**Table: elastic constant C33, Young's modulus and Poisson's ratio for crystals of space group P6_3/mmc**

This table lists the elastic constant C33, Young's modulus and Poisson's ratio of 13 crystals of space group P6_3/mmc. All values were calculated with PET-OMAD-S in UPET.

| crystal | C33 (GPa) | Young's modulus (GPa) | Poisson's ratio |
|---|---|---|---|
| CuScO2 | 378.6 | 85.38 | 0.40 |
| BaTaS3 | 135.1 | 42.28 | 0.36 |
| MgAlAu2 | 157.9 | 114.93 | 0.32 |
| Hf2SN2 | 270.2 | 199.06 | 0.31 |
| YCuO2 | 284.6 | 143.63 | 0.31 |
| BaMg2 | 34.9 | 26.54 | 0.29 |
| SrMg2 | 44.4 | 32.32 | 0.28 |
| Ta2PC | 376.1 | 339.58 | 0.26 |
| WN2 | 942.3 | 540.05 | 0.25 |
| LiNbO2 | 254.5 | 259.11 | 0.22 |
| TaBeSi | 282.3 | 296.40 | 0.21 |
| Ti3SiC2 | 340.0 | 318.77 | 0.21 |
| Ti3GaC2 | 271.7 | 276.57 | 0.21 |

In this set, WN2 has the highest elastic constant C33: 942.3 GPa. BaMg2 lies at the other end, with 34.9 GPa. A rough rule holds in this set. A higher Young's modulus tends to come with a higher elastic constant C33. Treat it as a tendency only. Not every pair follows the trend. For Ti3GaC2 the Young's modulus is 276.57 GPa and the elastic constant C33 is 271.7 GPa. For CuScO2 they are 85.38 GPa and 378.6 GPa. So Ti3GaC2 has the higher Young's modulus, but its elastic constant C33 is lower. Compare two groups. Group one: the 3 crystals that contain magnesium, with a mean elastic constant C33 of 79.1 GPa. Group two: the rest, with 353.5 GPa.